Calculated with PBE in VASP, the band gap and formation energy of 21 crystals of four elements are listed here. Band gaps calculated with PBE are usually smaller than measured ones.

| crystal | structure | band gap (eV) | formation energy (eV/atom) |
|---|---|---|---|
| Ba6SiGeO10 | I-42m | 3.097 | -2.66 |
| Si2Ge3Sn2C | Cm | 0.000 | 0.40 |
| TiAl2PbO6 | Imm2 | 1.330 | -2.44 |
| Mg6Zn2GaN | P4/mmm | 0.000 | 0.07 |
| Ba2SrZr3O9 | Cmmm | 3.180 | -3.29 |
| AlGa4In3Sb8 | Pm | 0.000 | -0.14 |
| Al3CoNiPt | C2/m | 0.000 | -0.71 |
| Zr3Hf2NbN6 | P3m1 | 0.000 | -1.61 |
| Ge3PbSe2S2 | Imm2 | 0.449 | -0.26 |
| ZrNb2WN4 | Cm | 0.000 | -0.91 |
| Na2CuSbO4 | P-6m2 | 0.000 | -1.08 |
| NaLiIn2Te2 | P-3m1 | 0.000 | -0.36 |
| MgCu3SeS3 | Pm | 0.000 | -0.41 |
| La2FeSiO6 | P-1 | 0.208 | -2.75 |
| SrZnPdSn2 | I-4m2 | 0.000 | -0.51 |
| SiGeSn6O16 | Immm | 0.751 | -1.74 |
| Ba3HfTi2O9 | Amm2 | 2.261 | -3.21 |
| Zr4Co4Sb3P | P-43m | 1.036 | -0.77 |
| CrAlInCu | P4mm | 0.000 | 0.09 |
| SrLi2HfGe2 | P-62m | 0.000 | -0.47 |
| In4CdAs4Te | R3m | 0.000 | -0.26 |

The highest formation energy is that of Si2Ge3Sn2C, at 0.40 eV/atom, and the lowest is that of Ba2SrZr3O9, at -3.29 eV/atom. Band gap and formation energy tend to move in opposite directions in this table. The tendency fails for Ge3PbSe2S2 and Zr3Hf2NbN6: band gap 0.449 eV against 0.000 eV, formation energy -0.26 eV/atom against -1.61 eV/atom. The crystal with the larger band gap, Ge3PbSe2S2, has the higher formation energy. Split by whether they contain barium, the crystals give mean formation energies of -3.05 eV/atom for the 3 that do and -0.77 eV/atom for the others.